Sheets that contain tungsten: mean nearest-neighbour distance and layer spacing

The table below gives the mean nearest-neighbour distance and layer spacing of 9 sheets that contain tungsten, as calculated with SevenNet-0+D3(BJ) in SevenNet 0.13.0.

| crystal | form | mean nearest-neighbour distance (Å) | layer spacing (Å) |
|---|---|---|---|
| WMoTe4 | 2 layers | 2.72 | 6.85 |
| WSe2 | 2 layers | 2.54 | 6.42 |
| WTeS | 4 layers | 2.52 | 6.57 |
| W2Se3S | 2 layers | 2.47 | 6.34 |
| WSeS | parallel, S over Se | 2.45 | 6.58 |
| W2SeS3 | 2 layers | 2.42 | 6.14 |
| WS2 | 4 layers | 2.41 | 6.05 |
| W2MoS6 | 2 layers | 2.41 | 5.99 |
| Cu2WP2Cl2 | 2 layers | 2.29 | 5.32 |

The layer spacing ranges from 5.32 Å for Cu2WP2Cl2 to 6.85 Å for WMoTe4. A tendency is apparent: the mean nearest-neighbour distance is mostly larger in those crystals where the layer spacing is larger. Compare WSeS and WSe2: the layer spacing is larger for WSeS (6.58 Å against 6.42 Å), whereas the mean nearest-neighbour distance of WSeS is smaller (2.45 Å against 2.54 Å). This does not follow the tendency.